Crystals that contain cadmium: mean nearest-neighbour distance and density

For 6 crystals that contain cadmium, we calculate the mean nearest-neighbour distance and density with r2SCAN, running the calculations in VASP, and collect the results in the table below. The formula alone fixes the mean atomic mass, so this column is not a computed result.

```
crystal        structure  mean nearest-neighbour distance (Å)  density (g/cm³)  mean atomic mass (u)
CdAg2SiSe2S2          C2                                 2.33            5.037                  72.3
Al3GaCd2Se8           C2                                 2.44            4.587                  71.9
CdCuAgGeSe4          I-4                                 2.46            5.651                  84.0
ZnCd3Se4            Amm2                                 2.56            5.469                  89.8
MgZn2CdTe4            Cm                                 2.69            5.142                  97.2
ZrCd3         Cu3Au type                                 3.10            8.416                 107.1
```

Where the mean atomic mass is higher, the density tends to be higher too. With a mean atomic mass of 97.2 u, MgZn2CdTe4 outranks CdCuAgGeSe4 at 84.0 u. Its density, however, comes out lower: 5.142 g/cm³ for MgZn2CdTe4 against 5.651 g/cm³ for CdCuAgGeSe4. Although its atoms are heavier, MgZn2CdTe4 is less dense than CdCuAgGeSe4. Density equals mean atomic mass over volume per atom, and each atom of MgZn2CdTe4 occupies 31.400 Å³, compared with 24.696 Å³ in CdCuAgGeSe4. That extra room explains the difference. The density ranges from 4.587 g/cm³ for Al3GaCd2Se8 up to 8.416 g/cm³ for ZrCd3.